### Distance to the site's neighbours and change in volume per atom of point defects in crystals that contain nitrogen

The table below lists distance to the site's neighbours and change in volume per atom for 9 point defects in crystals that contain nitrogen, calculated with PET-OMAD-S in UPET.

```
crystal  crystal structure                                                                 defect  mean distance to neighbours (Å)  change in volume (%)
B4AsN3                P3m1                                                                8.33% C                           1.6077                   1.1
ZrHf3N4             I4/mmm                                                                  25% C                           2.2581                   1.9
GaInN2                 R3m                                                               14.3% Cd                           2.1874                   0.2
GaAl3N4                 Cm                      16.7% Pb, +2.4% biaxial strain in the (001) plane                           2.1891                   4.5
Ti2CN                P-3m1                                                               12.5% Hf                           2.1925                   3.2
InAlN2                P3m1  Pb-doped, −0.75% biaxial strain in the (0001) plane, cell of 32 atoms                           2.1851                   2.0
MoN               P6_3/mmc                                                                6.25% O                           2.2288                   0.5
Hf2CN                 R-3m                     6.25% Zr, −0.5% biaxial strain in the (0001) plane                           2.3122                   0.2
TaMoN               P4/nmm                                                                12.5% W                           2.1760                  −0.5
```

Distance to the site's neighbours ranges from 1.6077 Å for B4AsN3 with 8.33% C to 2.3122 Å for Hf2CN with 6.25% Zr. There is no discernible trend of distance to the site's neighbours with change in volume per atom among these entries.